### Ionisation energy, mean nearest-neighbour distance and electron affinity across films with (100) faces that contain oxygen

For 12 films with (100) faces that contain oxygen, I ran PBE calculations in VASP 6.6.1 and collected the ionisation energy, mean nearest-neighbour distance and electron affinity in the table below.

```
crystal         crystal structure    film  ionisation energy (eV)  mean nearest-neighbour distance (Å)  electron affinity (eV)
LaNbSi2O8(100)              I-4m2   7.0 Å                     7.1                               1.7388                    4.64
VAlO4(100)                  I-4m2   5.5 Å                     7.4                               1.7733                    6.56
ZrSiO4(100)                 I-4m2   5.6 Å                     5.9                               1.7766                    2.70
LiNiO2(100)                  C2/m   4.8 Å                     6.6                               1.8465                    6.36
TiO2(100)                P4_2/mnm   9.3 Å                     7.7                               1.8558                    5.28
GeSnO4(100)                  Cmmm   6.5 Å                     8.1                               1.9110                    7.03
ZrTiO4(100)               P-42_1m   7.2 Å                     7.5                               1.9247                    4.93
TiSnO4(100)                  Cmmm  10.0 Å                     7.5                               1.9577                    6.50
HfO2(100)                P4_2/mnm   4.9 Å                     7.6                               1.9645                    3.42
ZrO2(100)                  Pca2_1   8.0 Å                     7.1                               2.0189                    3.41
KLaPdO3(100)                 C2/m   6.5 Å                     2.9                               2.2700                    2.53
YZnAsO(100)                P4/nmm   4.0 Å                     4.2                               2.2826                    3.22
```

GeSnO4(100) has the highest ionisation energy in the table at 8.1 eV, and KLaPdO3(100) the lowest ionisation energy at 2.9 eV. There is a tendency for the ionisation energy to be higher where the electron affinity is larger. An exception to this is LiNiO2(100) compared with HfO2(100). Its electron affinity is larger (6.36 eV against 3.42 eV), and still its ionisation energy (6.6 eV) is lower than that of HfO2(100) (7.6 eV).